**Results for bromine-doped crystals: substitution energy, distance to the site's neighbours and change in volume per atom**

Listed below are the substitution energy, distance to the site's neighbours and change in volume per atom of 17 bromine-doped crystals. The numbers come from calculations with LDA as the method and CP2K 2026.2 as the code.

| crystal | crystal structure | defect | substitution energy (eV) | mean distance to neighbours (Å) | change in volume (%) |
|---|---|---|---|---|---|
| SiPCl | Cc | Br-doped, cell of 30 atoms | 0.3 | 2.263 | 0.58 |
| ZnS | P6_3mc | Br-doped, cell of 32 atoms | 2.0 | 2.598 | 2.63 |
| MoTeSe | P-6m2 | Br-doped, cell of 24 atoms | 0.8 | 2.634 | 0.58 |
| TiMoTe2S2 | P-6m2 | Br-doped, cell of 24 atoms | 1.2 | 2.637 | 2.33 |
| TiSnS4 | P-3m1 | Br-doped, −1.2% biaxial strain in the (0001) plane, cell of 24 atoms | -0.6 | 2.656 | 1.46 |
| CdZnS2 | P3m1 | Br-doped, cell of 36 atoms | 1.2 | 2.720 | 2.86 |
| ZnSnP2 | I-42d | Br-doped, cell of 32 atoms | 0.8 | 2.745 | 2.30 |
| ZrSeS | C2/m | Br-doped, cell of 36 atoms | -0.2 | 2.781 | 0.78 |
| ZnHgS2 | Cm | Br-doped, cell of 36 atoms | 0.7 | 2.787 | 2.91 |
| ZrSnSe3S | P3m1 | Br-doped, cell of 24 atoms | -0.2 | 2.790 | 0.85 |
| SnO | P4/nmm | Br-doped, cell of 32 atoms | 3.7 | 2.845 | 7.30 |
| HgS | zinc blende | Br-doped, cell of 32 atoms | -0.3 | 2.894 | 2.33 |
| PbSb2Te4 | R-3m | Br-doped, cell of 28 atoms | -0.4 | 3.042 | 0.23 |
| Sb2TeSeS | R3m | Br-doped, −1.5% biaxial strain in the (0001) plane, cell of 35 atoms | 0.3 | 3.052 | 1.03 |
| Sn3Te2Se | P-3m1 | Br-doped, cell of 24 atoms | 0.1 | 3.109 | 2.09 |
| GeSb4Te7 | P-3m1 | Br-doped, cell of 36 atoms | -0.4 | 3.135 | -0.03 |
| Bi2Sb4Te9 | Cm | Br-doped, cell of 30 atoms | -0.7 | 3.221 | -0.01 |

In the substitution energy column, the top value is found for Br-doped SnO and the bottom value for Br-doped Bi2Sb4Te9, 3.7 eV and -0.7 eV respectively. The change in volume per atom and the substitution energy move mostly in the same direction: a larger change in volume per atom usually goes with a higher substitution energy. The change in volume per atom of Br-doped HgS is larger than that of Br-doped MoTeSe, 2.33 % compared with 0.58 %, and still its substitution energy is lower: -0.3 eV for Br-doped HgS, 0.8 eV for Br-doped MoTeSe. Splitting the table into the 4 crystals that contain antimony and the rest gives mean substitution energy values of -0.3 eV and 0.7 eV.

The defect energies are given for neutral defects, with atoms exchanged with the pure elements.